### Point defects in crystals that contain ruthenium: outward shift of the neighbours and defect formation energy

The following data cover 9 point defects in crystals that contain ruthenium. Their outward shift of the neighbours and defect formation energy were calculated with PET-OMat-S, using UPET.

| crystal | crystal structure | defect | mean outward shift of neighbours (Å) | defect formation energy (eV) |
|---|---|---|---|---|
| TaNb2Ru9 | P4/mmm | Ta-on-Nb antisite, cell of 24 atoms | 0.00 | −0.290 |
| Al4NiRhRu2 | R-3m | Ru-on-Rh antisite, cell of 32 atoms | −0.02 | 0.805 |
| Al6Ni2IrRu3 | P4mm | Al-on-Ni antisite (site 2 of 2), cell of 24 atoms | 0.10 | 1.188 |
| Al8Cu2PtRu | C222 | Al vacancy (next to 11 Al, 2 Cu, 1 Pt and 1 Ru), cell of 35 atoms | −0.01 | 1.307 |
| Ru4Si3Ge | R3 | Ru-on-Ge antisite, cell of 32 atoms | −0.03 | 1.774 |
| RuS2 | Pa-3 | Ru vacancy, cell of 23 atoms | 0.05 | 2.448 |
| RuSe2 | Pa-3 | Se vacancy, cell of 23 atoms | 0.00 | 3.257 |
| TaRuN | P4/nmm | Ru-on-Ta antisite, cell of 24 atoms | 0.06 | 3.578 |
| Mn2RuSi | F-43m | Si vacancy, cell of 31 atoms | −0.01 | 3.738 |

The largest outward shift of the neighbours in the table belongs to the Al-on-Ni antisite in Al6Ni2IrRu3, at 0.10 Å, and the smallest to the Ru-on-Ge antisite in Ru4Si3Ge, at −0.03 Å. Within this set of crystals, the defect formation energy cannot be read off from the outward shift of the neighbours.

The defects are neutral, and their energies are for atoms exchanged with the pure elements.